This table gives calculated values, not measured ones: the density of states near the Fermi level, lattice parameter a and density of 10 crystals of space group P3m1 that contain carbon, obtained with MS2 in VASP. The mean atomic mass column derives from the formula of each crystal, not from the calculations. Calculations of this kind do not show whether all of these crystals can be made, and some of them exist only on paper.

```
crystal   mean atomic mass (u)  DOS within 0.2 eV of the Fermi level (states/eV per atom)  a (Å)  density (g/cm³)
Ti2WCN2                     53                                                       0.43   3.02            8.997
Ti2MoCN2                    39                                                       0.43   3.02            6.524
TaNbWC3                     82                                                       0.39   3.13           12.650
Ti2NbCN2                    38                                                       0.37   3.05            6.278
TiNbWC3                     60                                                       0.36   3.09            9.508
ZrNbWC3                     67                                                       0.34   3.18            9.860
HfNbWC3                     82                                                       0.34   3.16           12.194
Si3Sn4C                     71                                                       0.27   4.06            4.834
Ge5Sn2C                     77                                                       0.08   3.96            5.662
Si3Ge4C                     48                                                       0.08   3.75            4.235
```

A higher density of states near the Fermi level tends to go with a smaller lattice parameter a in this table. The tendency does not hold between Si3Sn4C and Si3Ge4C: the density of states near the Fermi level is 0.27 states/eV per atom for Si3Sn4C and 0.08 states/eV per atom for Si3Ge4C, but the lattice parameter a is 4.06 Å for Si3Sn4C and 3.75 Å for Si3Ge4C, so Si3Sn4C has the larger lattice parameter a.

For the 4 crystals that contain titanium, the mean lattice parameter a comes to 3.04 Å. The remaining crystals average 3.54 Å. Replacing one element by the next heavier one in its group gives no steady trend in the lattice parameter a: TiNbWC3 3.09 Å, ZrNbWC3 3.18 Å, HfNbWC3 3.16 Å.